Calculated density, formation energy and mean nearest-neighbour distance for crystals that contain tantalum

The table lists density, formation energy and mean nearest-neighbour distance for 9 crystals that contain tantalum, calculated at the rev-vdW-DF2 level with CP2K.

```
crystal,structure,density (g/cm³),formation energy (eV/atom),mean nearest-neighbour distance (Å)
Ta2MoCN2,Amm2,12.2,-0.97,2.066
TaN,P-62m,14.3,-1.49,2.080
Ta2WMo3C3N3,P31m,12.3,-0.56,2.171
Ta2Nb3WC3N3,P31m,11.7,-0.92,2.184
TaNbN2,P-6m2,11.6,-1.45,2.221
Hf2TaNb2C5,C2/m,11.3,-0.90,2.244
TaSbF,P3m1,9.3,-0.82,2.509
Ta3Nb3Br16,Cm,6.2,-1.18,2.630
TiTa,R-3m,10.7,0.15,2.929
```

The densities span 6.2 g/cm³ (Ta3Nb3Br16) to 14.3 g/cm³ (TaN). Crystals with a higher density mostly have a smaller mean nearest-neighbour distance, though not without exception. Compare TaN with Ta2MoCN2: the density is 14.3 g/cm³ against 12.2 g/cm³, while the mean nearest-neighbour distance is 2.080 Å against 2.066 Å, so the mean nearest-neighbour distance of TaN is larger despite its higher density.